# Maximum gap near the Fermi level and maximum atomic spin moment of copper-doped crystals

For 15 copper-doped crystals, the maximum gap near the Fermi level and maximum atomic spin moment were obtained from PBEsol calculations in VASP and are collected in the following table.

| crystal | crystal structure | defect | max. gap near the Fermi level (eV) | max. spin moment of an atom (μB) |
|---|---|---|---|---|
| Mg2ZnSe2S | Cmc2_1 | Cu-doped, cell of 48 atoms | 2.093 | 0.31 |
| ZrHfO4 | P-4m2 | Cu-doped, cell of 24 atoms | 3.321 | 0.33 |
| Mg3CdS4 | R3m | Cu-doped, −1.5% biaxial strain in the (111) plane, cell of 32 atoms | 2.232 | 0.37 |
| SrTiO3 | cubic perovskite | Cu-doped, cell of 35 atoms | 1.626 | 0.45 |
| CaZnO2 | P3m1 | Cu-doped, cell of 48 atoms | 0.836 | 0.56 |
| Mg4ZnO5 | C2/m | Cu-doped, cell of 50 atoms | 1.916 | 0.57 |
| ZnSiO3 | R32 | Cu-doped, cell of 40 atoms | 2.231 | 0.60 |
| Mg2SiO4 | Imma | Cu-doped, cell of 28 atoms | 2.899 | 0.60 |
| Mg2SiSnO6 | R3 | Cu-doped, cell of 40 atoms | 1.904 | 0.62 |
| PbF2 | Immm | Cu-doped, +1.6% biaxial strain in the (110) plane, cell of 24 atoms | 2.987 | 0.70 |
| Cs2MgZnF6 | Fm-3m | Cu-doped, cell of 40 atoms | 3.482 | 0.72 |
| MgF2 | P4_2/mnm | Cu-doped, cell of 24 atoms | 4.027 | 0.74 |
| Al2O3 | R-3c | Cu-doped, cell of 40 atoms | 4.487 | 0.89 |
| Hf3TiO8 | P-43m | Cu-doped, cell of 48 atoms | 2.846 | 1.00 |
| MnNiF4 | Cmmm | Cu-doped, cell of 24 atoms | 0.607 | 4.39 |

For the crystals in the table, the maximum atomic spin moment gives no clear indication of the maximum gap near the Fermi level. Among the crystals considered, Cu-doped MnNiF4 has the largest maximum atomic spin moment, at 4.39 μB, while the smallest maximum atomic spin moment, 0.31 μB, is obtained for Cu-doped Mg2ZnSe2S.